## Density, minimum direct gap and mean nearest-neighbour distance of crystals of three elements

The table below holds 18 crystals of three elements. Its columns give the density, minimum direct gap and mean nearest-neighbour distance. The values come from calculations with LDA in Quantum ESPRESSO 7.5. The column for mean atomic mass comes from the chemical formula alone.

```
crystal          structure  density (g/cm³)  minimum direct gap (eV)  mean nearest-neighbour distance (Å)  mean atomic mass (u)
AlB3N4               P-6m2            2.295                    2.329                                 1.55                 14.43
GaHO2               Pmn2_1            5.634                    3.811                                 1.38                 25.68
InB2N3                P3m1            5.836                    0.546                                 1.61                 29.74
Mg2CdO3              P-3m1            5.665                    2.352                                 2.13                 34.84
SnSiO4                  C2            3.373                    3.118                                 1.69                 35.13
GaAlP2                 R3m            3.291                    0.978                                 2.28                 39.66
LaVO4             I4_1/amd            4.828                    3.061                                 1.82                 42.31
MgHfO3                 R3c            7.573                    5.349                                 2.02                 50.16
GaInN2              Pmn2_1            6.835                    0.564                                 1.97                 53.14
SrWO4               I4_1/a            6.743                    4.352                                 1.91                 55.91
Cu2BrCl               R-3m            6.226                    0.201                                 2.50                 60.61
GaInP2              Pmn2_1            4.651                    0.888                                 2.38                 61.62
Al2InAs3             I-4m2            4.554                    1.004                                 2.47                 65.59
CsTaO3    cubic perovskite            8.965                    1.765                                 2.20                 72.37
Cd2SeS              Pmn2_1            5.459                    0.587                                 2.52                 83.96
NaAu3S2              Fd-3m            9.757                    0.167                                 2.47                113.00
ZrCoBi        half-Heusler           10.555                    1.756                                 2.64                119.71
YPtSb         half-Heusler            9.922                    0.433                                 2.80                135.25
```

A higher mean atomic mass usually means a larger mean nearest-neighbour distance in this table. The link is a tendency, not an exact one. An exception appears with SrWO4 and GaAlP2. Of the two, SrWO4 has the higher mean atomic mass: 55.91 u versus 39.66 u. Its mean nearest-neighbour distance, however, is smaller: 1.91 Å versus 2.28 Å. The largest mean nearest-neighbour distance in the table is that of YPtSb. The smallest is that of GaHO2. Expect LDA to give slightly small volumes. The densities follow and come out slightly high.